Table of density and volume per atom across crystals that contain manganese

Using LDA in CP2K, we computed the density and volume per atom of 8 crystals that contain manganese. The table summarizes what came out. The mean atomic mass is listed for reference only. It is taken from the formula and was not calculated.

```
crystal	density (g/cm³)	volume per atom (Å³)	mean atomic mass (u)
TiMn2 (P6_3/mmc)	7.388	11.82	52.6
MnCdS2 (R3m)	4.316	22.26	57.9
Mn2GaCo4Si (P4/mmm)	8.638	10.66	55.4
MnCo2 (CdI2 type)	9.802	9.76	57.6
MgMn3Te4 (P-4m2)	4.908	29.58	87.4
Mn2TeSe (P4mm)	6.864	19.14	79.1
Mn3Fe (Cu3Au type)	9.193	9.96	55.2
Mn5Si3 (P6_3/mcm)	7.074	10.53	44.9
```

In most rows, a higher density is paired with a smaller volume per atom. Treat this as a tendency, not a rule. When TiMn2 and Mn5Si3 are compared, the tendency is reversed: TiMn2 has the higher density, 7.388 g/cm³ against 7.074 g/cm³, yet its volume per atom is larger, 11.82 Å³ against 10.53 Å³. Why is TiMn2 denser than Mn5Si3 when its volume per atom is larger? Its atoms are heavier on average, at 52.6 u compared with 44.9 u, and with density being mean atomic mass over volume per atom, the mass difference wins. Expect LDA volumes to be a little too small and the corresponding densities a little too large.